# Minimum direct gaps of crystals that contain boron

We calculated the minimum direct gaps of 8 crystals that contain boron with HSEsol, using the unnamed plane-wave code. The results are shown in the table below. Before these calculations, the crystal structures had been relaxed with rVV10. The mean atomic mass is given for reference. It follows from the formula and is not something the calculations produce.

| crystal | minimum direct gap (eV) | mean atomic mass (u) |
|---|---|---|
| GaB3P2N2 (Pmm2) | 2.061 | 24.01 |
| GaB3As2N2 (Pmm2) | 1.882 | 35.00 |
| AlB5N6 (P-6m2) | 4.648 | 13.76 |
| AlBN2 (P3m1) | 3.055 | 16.45 |
| Al2B2PN3 (P-6m2) | 0.725 | 18.57 |
| AlB2N3 (Amm2) | 3.752 | 15.10 |
| BP (P6_3/mmc) | 0.494 | 20.89 |
| AlB2N3 (C2/m) | 4.180 | 15.10 |

The crystal with the largest minimum direct gap is AlB5N6 (4.648 eV), and the one with the smallest minimum direct gap is BP (0.494 eV). In this table, a higher mean atomic mass mostly comes with a smaller minimum direct gap. We should read this as a tendency, since not every pair of crystals follows it. We can see an exception when we compare GaB3P2N2 with Al2B2PN3. GaB3P2N2 has the higher mean atomic mass (24.01 u against 18.57 u), and yet its minimum direct gap of 2.061 eV is larger than the 0.725 eV of Al2B2PN3. It helps to compare groups. Among the 3 crystals that contain phosphorus, the minimum direct gap averages 1.093 eV, whereas the remaining crystals average 3.503 eV.